This memo covers 14 crystals of space group Amm2. For each, longitudinal speed of sound, formation energy and Debye temperature were calculated with PBE, using VASP.

```
crystal,longitudinal speed of sound (km/s),formation energy (eV/atom),elastic Debye temperature (K)
Al4AsP3,7.22,-0.5890,490.51
Zr3Ru2WSi3,6.29,-0.8346,465.53
KNbO3,6.01,-2.5625,443.90
Al4SbP3,6.56,-0.4462,435.35
Ba2TiPbO6,4.96,-2.4000,383.76
AlGa3SbP3,5.45,-0.3148,370.88
Al4BiP3,5.63,-0.3542,369.28
Al4SbAs3,5.41,-0.3768,350.45
CaZn3O4,5.55,-1.7293,338.51
Ga4SbAsP2,4.94,-0.2825,334.23
Mg2Zn2TeS3,4.86,-0.9376,290.15
Mg3ZnTeS3,5.04,-1.1198,290.01
Na4Ag2SbAs,3.32,-0.3760,211.53
K4Ag2SbAs,2.93,-0.4077,165.26
```

The trend is positive. Crystals whose longitudinal speed of sound is higher usually show a higher Debye temperature. CaZn3O4 and Ba2TiPbO6 go against this. CaZn3O4 has the higher longitudinal speed of sound (5.55 km/s against 4.96 km/s), yet its Debye temperature is lower: 338.51 K against 383.76 K. The Debye temperature decreases step by step down the group: Al4AsP3 490.51 K, Al4SbP3 435.35 K, Al4BiP3 369.28 K. The Debye temperature of Al4AsP3 is the highest in the set (490.51 K). The Debye temperature of K4Ag2SbAs is the lowest (165.26 K).

Some of these crystals exist only on paper. Calculations like these do not show which ones can be made.